### Crystals of space group Imm2: band gaps

For 6 crystals of space group Imm2, the band gaps given below were calculated with PBE, using CP2K. The crystal structures were relaxed beforehand with PBEsol, a different method from the one used for these values. The column of mean atomic mass depends only on the formula of each crystal, not on the calculations.

| crystal | mean atomic mass (u) | band gap (eV) |
|---|---|---|
| HfTa3WC5 | 96.5 | 0.0 |
| ReMoTe2S2 | 100.2 | 0.0 |
| TiZn2Ni2SiO8 | 32.3 | 1.3 |
| BaZrAl2O6 | 37.9 | 3.3 |
| SrZrAl2O6 | 32.9 | 3.6 |
| CaZrAl2O6 | 28.1 | 3.7 |

- The table shows a tendency for the band gap and the mean atomic mass to vary in opposite directions.
- BaZrAl2O6 departs from this tendency: its band gap is larger than that of TiZn2Ni2SiO8 (3.3 eV against 1.3 eV), yet its mean atomic mass is higher (37.9 u against 32.3 u).
- Among the crystals, the 3 that contain zirconium average 3.5 eV in band gap, against 0.4 eV for the remainder.
- In the series CaZrAl2O6 3.7 eV, SrZrAl2O6 3.6 eV, BaZrAl2O6 3.3 eV, in which one element is replaced by the next member of its group, the band gap falls at each step.

Band gaps calculated with PBE are usually smaller than measured values.